Using VASP with PBEsol, we calculated the effective electron mass, maximum zone-centre phonon frequency without LO shift and minimum optical phonon frequency of 7 crystals that contain sulfur, and the results are collected in the table.

| crystal | electron mass (mₑ) | max. phonon at Γ, no LO shift (cm⁻¹) | min. optical phonon at Γ (cm⁻¹) |
|---|---|---|---|
| Cd2PbS3 (I-4m2) | 0.287 | 270.8 | 19.69 |
| NaSbS2 (R-3m) | 0.236 | 254.7 | 80.58 |
| LiNbS3 (R3c) | 0.409 | 445.0 | 35.80 |
| Cs2S3 (Cmc2_1) | 0.657 | 459.8 | 30.92 |
| ZrHfS4 (P4/nbm) | 0.524 | 385.1 | -56.92 |
| Na2S (antifluorite) | 0.280 | 205.1 | 186.21 |
| ScInS3 (P6_3/mmc) | 1.063 | 411.8 | 41.91 |

ScInS3 has the largest effective electron mass in the table, at 1.063 mₑ, and NaSbS2 the smallest, at 0.236 mₑ. Sorting by effective electron mass shows a tendency: the larger the effective electron mass, the higher the maximum zone-centre phonon frequency without LO shift, with some departures. ZrHfS4 and LiNbS3 run against this tendency: ZrHfS4 has the larger effective electron mass of the two (0.524 mₑ against 0.409 mₑ), yet its maximum zone-centre phonon frequency without LO shift is lower (385.1 cm⁻¹ against 445.0 cm⁻¹).

In this table, a negative frequency stands for an imaginary one. Any such value shows the structure to be unstable as given.